## Table of change in volume per atom and distance to the site's neighbours across point defects in crystals that contain hafnium

The following table gives calculated change in volume per atom and distance to the site's neighbours for 17 point defects in crystals that contain hafnium. The calculations used MACE-MPA-0+D3(BJ) and were carried out in MACE.

| crystal | crystal structure | defect | change in volume (%) | mean distance to neighbours (Å) |
|---|---|---|---|---|
| Ba3HfTi2O9 | Amm2 | 5.56% N | 0.1 | 1.943 |
| ZrHfTi2S8 | P2/m | 12.5% As | −1.0 | 2.682 |
| HfSnO4 | I4_1md | 12.5% N | 1.4 | 2.089 |
| ZrHf2Se6 | P-3m1 | I-doped, cell of 36 atoms | 1.9 | 2.950 |
| HfCdAs2O8 | I-4m2 | Ge-doped, cell of 36 atoms | 0.0 | 1.771 |
| Hf2SeS3 | P3m1 | Nb-doped, −1.5% biaxial strain in the (0001) plane, cell of 24 atoms | 0.3 | 2.510 |
| HfSnS4 | P3m1 | 6.25% P | −0.6 | 2.532 |
| Ba2ZrHfO6 | P4/mmm | 8.33% N | 0.4 | 2.079 |
| ZrHfSe3S3 | Pm | P-doped, cell of 32 atoms | −0.4 | 2.696 |
| ZrHf2SeS5 | P3m1 | Cl-doped, cell of 36 atoms | 0.2 | 2.626 |
| HfSiO4 | I-4m2 | B-doped, +1% biaxial strain in the (001) plane, cell of 24 atoms | −3.0 | 1.474 |
| HfTi3O8 | C222 | S-doped, cell of 36 atoms | 1.9 | 2.335 |
| HfSnSe4 | P-3m1 | Cl-doped, cell of 24 atoms | −0.2 | 2.677 |
| HfGeO4 | Cmmm | 6.25% N | 0.4 | 1.973 |
| Sr2Hf7O16 | R-3 | Nb-doped, cell of 25 atoms | −0.5 | 2.032 |
| ZrHf2S6 | P-3m1 | Cl-doped, cell of 36 atoms | 0.5 | 2.661 |
| HfO2 | I4_1/amd | Pd-doped, −0.5% biaxial strain in the (001) plane, cell of 30 atoms | −1.1 | 2.027 |

No clear trend links change in volume per atom to distance to the site's neighbours in this set of crystals.